# Work function, density of states near the Fermi level and mean nearest-neighbour distance of films with (010) faces

Below are 10 films with (010) faces. The work function, density of states near the Fermi level and mean nearest-neighbour distance in the table come from r2SCAN calculations run in the unnamed code.

| crystal | crystal structure | film | work function (eV) | DOS within 0.2 eV of the Fermi level (states/eV per atom) | mean nearest-neighbour distance (Å) |
|---|---|---|---|---|---|
| WMo(010) | Imma | 4.4 Å | 4.506 | 0.977 | 2.58 |
| Ba3IrSO5(010) | – | 12 Å, S at the surface | 3.874 | 0.294 | 2.16 |
| Sc2Pt3Si2(010) | Pbam | 4.3 Å | 3.831 | 0.591 | 2.52 |
| Mg3ZnIn2(010) | P-62m | 5.0 Å | 4.072 | 0.361 | 2.94 |
| NiPtGe2(010) | Pmn2_1 | 11.2 Å | 4.803 | 0.362 | 2.42 |
| TaV2MoC4(010) | C2/m | 4.5 Å | 4.317 | 0.646 | 2.05 |
| PdSe2(010) | Pa-3 | 12.7 Å | 5.037 | 0.379 | 2.45 |
| TiSi(010) | – | 9 Å, Si at the surface | 3.962 | 0.505 | 2.45 |
| CoNiSiGe(010) | Pmc2_1 | 11.6 Å | 4.371 | 0.321 | 2.26 |
| Ni8Si2GeSn(010) | – | 10 Å, Sn at the surface | 4.558 | 0.573 | 2.32 |

Sorting by work function does not put the density of states near the Fermi level in any recognizable order.